### Calculated density, basal-plane Drude plasma energy and basal-plane product of resistivity and mean free path of crystals of space group P4/nmm

The table below lists the density, basal-plane Drude plasma energy and basal-plane product of resistivity and mean free path of 12 crystals of space group P4/nmm, all calculated with r2SCAN in the unnamed plane-wave code.

| crystal | density (g/cm³) | basal-plane Drude plasma energy (eV) | basal-plane product of resistivity and mean free path (×10⁻¹⁶ Ω m²) |
|---|---|---|---|
| AlCu2 | 6.4 | 10.0 | 5.759 |
| PdRu | 12.1 | 8.1 | 4.186 |
| MgAlSi | 2.5 | 7.8 | 8.565 |
| NbSiC | 6.2 | 7.0 | 8.558 |
| NbWC | 12.2 | 6.5 | 8.804 |
| TaNbN | 12.2 | 6.4 | 7.099 |
| VSiGe | 6.2 | 5.0 | 11.284 |
| HfNbN | 11.2 | 4.7 | 12.071 |
| MoSiAs | 7.2 | 4.3 | 11.795 |
| TiVGe | 6.3 | 4.3 | 11.653 |
| ZrTiGe | 6.3 | 4.0 | 12.457 |
| MoSiGe | 7.7 | 2.0 | 69.170 |

Crystals that contain niobium (4 of them) have a mean density of 10.4 g/cm³, compared with 6.8 g/cm³ for the others. Sorting by basal-plane product of resistivity and mean free path does not bring the density into any recognisable order.